Change in volume per atom and substitution energy of gallium-doped crystals that contain silicon

For 9 gallium-doped crystals that contain silicon, the table gives change in volume per atom and substitution energy as calculated with PET-OMAD-S in UPET 0.3.1.

| crystal | crystal structure | defect | change in volume (%) | substitution energy (eV) |
|---|---|---|---|---|
| Si3Sn | P2_1/m | Ga-doped, cell of 32 atoms | −1.7 | −0.54 |
| SiGe2Sn | R3m | Ga-doped, cell of 32 atoms | −1.6 | −0.23 |
| SiGe5C2 | P3m1 | Ga-doped, cell of 32 atoms | −0.6 | −0.14 |
| Si5Ge3 | Cm | Ga-doped, cell of 32 atoms | 0.1 | 0.17 |
| LaSi2 | I4_1/amd | Ga-doped, cell of 30 atoms | 0.3 | −0.32 |
| Ti7PtSi8 | Pm | Ga-doped, cell of 32 atoms | 0.6 | 0.35 |
| MoSi2 | I4/mmm | Ga-doped, cell of 27 atoms | 0.6 | 0.55 |
| SiO2 | P4_2/mnm | Ga-doped, cell of 24 atoms | 3.7 | 4.89 |
| Si6GeC3 | Cm | Ga-doped, cell of 30 atoms | 4.9 | 0.69 |

Change in volume per atom and substitution energy tend to rise together, with a larger change in volume per atom mostly paired with a higher substitution energy. Ga-doped LaSi2 and Ga-doped SiGe5C2 run against this: Ga-doped LaSi2 has the larger change in volume per atom (0.3 % against −0.6 %), yet its substitution energy is lower (−0.32 eV against −0.14 eV). The change in volume per atom is largest for Ga-doped Si6GeC3 and smallest for Ga-doped Si3Sn, at 4.9 % and −1.7 %. Only neutral defects are considered, and atoms added or removed are exchanged with the pure elements.